For 9 crystals of space group P3m1, the table gives the shear modulus, density and mean nearest-neighbour distance as calculated with PBE. The calculations were run in GPAW.

| crystal | shear modulus (GPa) | density (g/cm³) | mean nearest-neighbour distance (Å) |
|---|---|---|---|
| TaSiC2 | 100.4 | 7.8 | 1.97 |
| Zn2CdTe3 | 18.8 | 5.5 | 2.70 |
| Li3LaBiP | 29.2 | 5.2 | 2.74 |
| MgCd3Te4 | 13.1 | 5.1 | 2.84 |
| In3AsP2 | 28.7 | 4.9 | 2.59 |
| MgCd3Se4 | 15.1 | 4.9 | 2.65 |
| Si4SnC5 | 149.6 | 4.2 | 1.91 |
| MgCd3S4 | 17.9 | 4.0 | 2.52 |
| Si3GeC4 | 172.8 | 3.9 | 1.91 |

Si3GeC4 has the highest shear modulus in the table, 172.8 GPa, and MgCd3Te4 the lowest, 13.1 GPa. Looking down the columns, the crystals with the larger mean nearest-neighbour distance usually have the lower shear modulus. Li3LaBiP and MgCd3S4 go against this. The mean nearest-neighbour distance of Li3LaBiP is larger (2.74 Å against 2.52 Å), but its shear modulus is higher than that of MgCd3S4 (29.2 GPa against 17.9 GPa). The 3 crystals that contain carbon have a mean shear modulus of 140.9 GPa, the others one of 20.5 GPa. In the series MgCd3S4 17.9 GPa, MgCd3Se4 15.1 GPa, MgCd3Te4 13.1 GPa, only one element changes, moving down a group of the periodic table, and the shear modulus falls at every step.